Crystals of space group P-6m2: calculated Young's modulus, Poisson's ratio and density

The following table gathers calculated values of the Young's modulus, Poisson's ratio and density for 9 crystals of space group P-6m2. All of them come from PET-OMAD-S calculations carried out in UPET 0.3.1.

| crystal | Young's modulus (GPa) | Poisson's ratio | density (g/cm³) |
|---|---|---|---|
| In2Ag3Au3 | 68 | 0.3984 | 13.4 |
| InCuPd2 | 86 | 0.3900 | 10.4 |
| HfGaHg | 110 | 0.3425 | 13.4 |
| TiVC2 | 243 | 0.3170 | 4.6 |
| CuIr3 | 389 | 0.2875 | 19.6 |
| Mo2SiC | 362 | 0.2628 | 7.9 |
| TiNb2N3 | 434 | 0.2441 | 7.4 |
| ZrHf3N4 | 374 | 0.2417 | 12.4 |
| Ti2NCl | 260 | 0.1937 | 5.1 |

Of the crystals in the table, TiNb2N3 has the highest Young's modulus, at 434 GPa, and In2Ag3Au3 the lowest, at 68 GPa. Crystals with a higher Poisson's ratio mostly show a lower Young's modulus, even if a few do not follow this pattern. Compare CuIr3 with Ti2NCl. Although CuIr3 has the higher Poisson's ratio (0.2875 versus 0.1937), its Young's modulus of 389 GPa is higher than that of Ti2NCl, which is 260 GPa.